**Calculated maximum atomic spin moment and maximum gap near the Fermi level for point defects in crystals that contain oxygen**

For 12 point defects in crystals that contain oxygen, the maximum atomic spin moment and maximum gap near the Fermi level were calculated with RPBE, using VASP. The results are collected in the table that follows. Relaxation of the crystal structures preceded these calculations and was carried out with PBE.

```
crystal     crystal structure                                                                         defect  max. spin moment of an atom (μB)  max. gap near the Fermi level (eV)
NaAlO2                   R-3m  Na-on-Al antisite, +1.2% biaxial strain in the (0001) plane, cell of 28 atoms                               0.2                                4.75
YTaO4                    P2/c                                               H interstitial, cell of 25 atoms                               0.4                                3.56
Al3InO6                    R3                                                                        16.7% N                               0.5                                2.14
Ba2ScTaO6                Amm2                                                                        16.7% P                               0.3                                0.77
ScIn3O6                    R3                                     In vacancy (site 1 of 3), cell of 29 atoms                               0.5                                1.93
ZrHf3O8                  P2/m                                     Hf vacancy (site 2 of 2), cell of 23 atoms                               0.6                                3.16
Na2TaNbO6                  R3                                              Ta interstitial, cell of 41 atoms                               0.7                                2.49
HfO2                   P2_1/c                                                     Bi-doped, cell of 24 atoms                               0.2                                3.29
KNbO3                    P4mm                                                   Nb vacancy, cell of 29 atoms                               0.8                                1.92
Mg2SiO4                spinel                                                     Al-doped, cell of 56 atoms                               0.1                                4.81
LuScSi2O7                  C2                                                     Ca-doped, cell of 44 atoms                               0.1                                4.62
Be2Al3GaO8                 Pm                                                     Cd-doped, cell of 42 atoms                               0.5                                3.40
```

The spread in maximum gap near the Fermi level is bounded by Ba2ScTaO6 with 16.7% P, at 0.77 eV, and Al-doped Mg2SiO4, at 4.81 eV. Where the maximum atomic spin moment is larger, the maximum gap near the Fermi level is generally smaller. One departure from the rule concerns the Hf vacancy in ZrHf3O8 and Ba2ScTaO6 with 16.7% P. Although the Hf vacancy in ZrHf3O8 has the larger maximum atomic spin moment (0.6 μB, compared with 0.3 μB), its maximum gap near the Fermi level of 3.16 eV is larger than the 0.77 eV of Ba2ScTaO6 with 16.7% P.